Below are the surface energy, band gap and work function of 13 films that contain indium. We calculated them with PBEsol, using VASP.

| crystal | crystal structure | film | surface energy (J/m²) | band gap (eV) | work function (eV) |
|---|---|---|---|---|---|
| YSc2In2N5(100) | C2/m | 9.4 Å | 2.28 | 0.0 | 5.10 |
| Ga3InC3(11-20) | P-6m2 | 6.9 Å | 1.47 | 0.0 | 4.51 |
| In5Bi2P3(100) | I-4m2 | 6.6 Å | 0.48 | 0.0 | 4.47 |
| InBi(010) | Immm | 9.3 Å | 0.45 | 0.0 | 4.39 |
| InNiAg(100) | I4mm | 4.7 Å | 1.36 | 0.0 | 4.38 |
| GaIn3Te4(010) | P-1 | 7.0 Å | 0.50 | 0.0 | 4.36 |
| GaInPt(110) | half-Heusler | 4.4 Å | 0.97 | 0.0 | 4.21 |
| In2Te(010) | C2/m | 10.9 Å | 0.35 | 0.0 | 4.18 |
| TiIn(110) | P4/mmm | 8.4 Å | 1.40 | 0.0 | 4.14 |
| ScInCu2(110) | Heusler | 8.9 Å | 1.50 | 0.0 | 4.03 |
| In2Hg(100) | I4/mmm | 5.1 Å | 0.52 | 0.0 | 4.02 |
| InAgBi(100) | Imm2 | 6.4 Å | 0.40 | 0.0 | 3.91 |
| YScIn2N4(11-20) | R-3m | 8.3 Å | 2.08 | 0.0 | 3.81 |

These crystals show no clear relation between work function and surface energy. The surface energy ranges from 0.35 J/m² for In2Te(010) to 2.28 J/m² for YSc2In2N5(100).